Here we look at 11 crystals of space group R-3m. Their shear modulus and mean nearest-neighbour distance were calculated in VASP 6.6.1 with LDA, and the table below shows the results.

| crystal | shear modulus (GPa) | mean nearest-neighbour distance (Å) |
|---|---|---|
| TiV2B6 | 272 | 1.9051 |
| SiGe | 59 | 2.3602 |
| Si3Ge | 61 | 2.3561 |
| Y3InN4 | 108 | 2.3767 |
| Y3AlN4 | 107 | 2.3036 |
| LaCuO2 | 27 | 1.9327 |
| Ti2VB6 | 269 | 1.9166 |
| Pb2SeS | 34 | 2.9564 |
| Si3Sn | 46 | 2.4214 |
| CsYTe2 | 19 | 3.2103 |
| Y3GaN4 | 78 | 2.3193 |

As for the shear modulus, the two ends of the range are marked by TiV2B6 with 272 GPa and by CsYTe2 with 19 GPa. If you plot the shear modulus against the mean nearest-neighbour distance, most points follow a falling trend, so a larger mean nearest-neighbour distance usually means a lower shear modulus. You can see an exception in Y3InN4 and LaCuO2: Y3InN4 has the larger mean nearest-neighbour distance of the two, 2.3767 Å compared with 1.9327 Å, and still its shear modulus (108 GPa) is higher than that of LaCuO2 (27 GPa). With mean nearest-neighbour distances of 1.9327 Å and 1.9166 Å, LaCuO2 and Ti2VB6 are practically alike in this respect, but their shear moduli of 27 GPa and 269 GPa are clearly apart.